Crystals of space group F-43m, with calculated bulk modulus, formation energy and Young's modulus

This page collects calculated values of bulk modulus, formation energy and Young's modulus for 16 crystals of space group F-43m. All calculations were carried out in UPET with PET-MAD-S 1.6.

| crystal | bulk modulus (GPa) | formation energy (eV/atom) | Young's modulus (GPa) |
|---|---|---|---|
| ZrTaV4 | 132 | −0.01 | 116.7 |
| CsNaGeBr6 | 15 | −1.21 | 16.7 |
| Al2AsP | 73 | −0.67 | 108.5 |
| CaY4CdSe8 | 52 | −1.98 | 39.5 |
| CaHfZnIr | 105 | −0.38 | 72.4 |
| In5AuS8 | 73 | −0.70 | 59.2 |
| CsNaGeCl6 | 18 | −1.49 | 23.8 |
| HfTiAl4 | 110 | −0.44 | 222.8 |
| CsNaGeF6 | 29 | −2.94 | 29.3 |
| BaLi4La | 14 | 0.09 | 13.4 |
| BaLaMg4 | 31 | −0.11 | 46.0 |
| RbKTiCl6 | 15 | −2.11 | 19.7 |
| Na2CdSi | 39 | −0.02 | 46.1 |
| Mg2AlPd | 80 | −0.41 | 88.7 |
| Rb2KBi | 12 | −0.50 | 13.0 |
| CsNaGeH6 | 20 | 0.05 | 11.6 |

The formation energy is highest for BaLi4La and lowest for CsNaGeF6, with values of 0.09 eV/atom and −2.94 eV/atom respectively. Within this table, knowing the bulk modulus of a crystal gives little indication of its formation energy.